# Films with (11-20) faces: ionisation energy and surface energy

Here you will find calculated values of the ionisation energy and surface energy for 7 films with (11-20) faces. The calculations were done with r2SCAN in GPAW.

```
crystal,crystal structure,film,ionisation energy (eV),surface energy (J/m²)
CsLiS(11-20),P6_3/mmc,4.3 Å,3.6,0.30
ZnCd2TeSe2(11-20),P3m1,8.8 Å,5.8,0.34
Zn2BeSeS2(11-20),P3m1,7.5 Å,6.2,0.39
AlP(11-20),NiAs type,7.2 Å,6.0,0.53
BaCd2P2(11-20),P-3m1,8.9 Å,4.0,0.67
NaCrSe2(11-20),R-3m,7.3 Å,4.6,0.75
SrAgAs(11-20),P6_3/mmc,6.7 Å,4.1,0.94
```

Zn2BeSeS2(11-20) has the highest ionisation energy in this set, 6.2 eV, while CsLiS(11-20) has the lowest, 3.6 eV. The surface energy does not follow the ionisation energy in any clear way here. Averaged over the 3 crystals that contain selenium, the ionisation energy is 5.5 eV. For the remaining crystals the mean is 4.4 eV.